### Survey of density and longitudinal speed of sound across crystals that contain sulfur

The table below lists the density and longitudinal speed of sound of 9 crystals that contain sulfur, calculated with WC in SIESTA 5.4.2.

<table>
<tr><th>crystal</th><th>density (g/cm³)</th><th>longitudinal speed of sound (km/s)</th></tr>
<tr><td>Hg3TeS2 (I-4m2)</td><td>7.684</td><td>3.16</td></tr>
<tr><td>Pb2SeS (P4/mmm)</td><td>7.878</td><td>3.49</td></tr>
<tr><td>Cd3TeS2 (I-4m2)</td><td>5.258</td><td>3.75</td></tr>
<tr><td>Pb2SO (R-3m)</td><td>9.003</td><td>3.76</td></tr>
<tr><td>Sn2SeS3 (R-3m)</td><td>4.705</td><td>3.88</td></tr>
<tr><td>Zn4TeSe2S (Pmm2)</td><td>5.142</td><td>4.31</td></tr>
<tr><td>LaS (rock salt)</td><td>5.717</td><td>5.13</td></tr>
<tr><td>AlInS3 (R3c)</td><td>4.029</td><td>5.89</td></tr>
<tr><td>ScS (rock salt)</td><td>3.740</td><td>7.25</td></tr>
</table>

- Of all entries, Pb2SO has the highest density and ScS the lowest density, at 9.003 g/cm³ and 3.740 g/cm³ respectively.
- An inverse relation between longitudinal speed of sound and density is apparent. Crystals whose longitudinal speed of sound is higher generally have a lower density, though not in every case.
- One departure from the trend concerns Pb2SO and Hg3TeS2. With 3.76 km/s against 3.16 km/s, Pb2SO has the higher longitudinal speed of sound, but its density (9.003 g/cm³) is higher than that of Hg3TeS2 (7.684 g/cm³).
- A comparison of Cd3TeS2 and Pb2SO shows that a nearly equal longitudinal speed of sound (3.75 km/s, 3.76 km/s) can go with a clearly different density (5.258 g/cm³, 9.003 g/cm³).